Using r2SCAN in the unnamed code, we obtained the minimum direct gaps of 11 crystals that contain arsenic. The table shows them. All geometries had been optimized with PBEsol before this work. The column for mean atomic mass is derived from the formula rather than calculated.

```
crystal,structure,minimum direct gap (eV),mean atomic mass (u)
KTlAs2F12,P-1,5.597,39
Al2Ga4AsP5,Pmm2,1.868,47
Al2Ga3InAs4P2,P1,1.546,62
AlGa4As4P,Cm,1.539,64
AlGaInAs3,C222_1,1.102,73
FeAsS,P2_1/c,1.088,54
AlGaAg2As2I2,C2,1.044,90
Ga3InAs4,Cm,0.484,78
Ga3In2As5,I-4m2,0.452,81
AlGaIn2Sb2As2,Fmm2,0.294,90
Ga3Sb2As,Cmc2_1,0.255,88
```

In most cases, a larger minimum direct gap goes with a lower mean atomic mass. An exception is AlGa4As4P. Its minimum direct gap of 1.539 eV is larger than the 1.088 eV of FeAsS. Its mean atomic mass of 64 u is higher than the 54 u of FeAsS. The minimum direct gap is largest for KTlAs2F12, at 5.597 eV, and smallest for Ga3Sb2As, at 0.255 eV.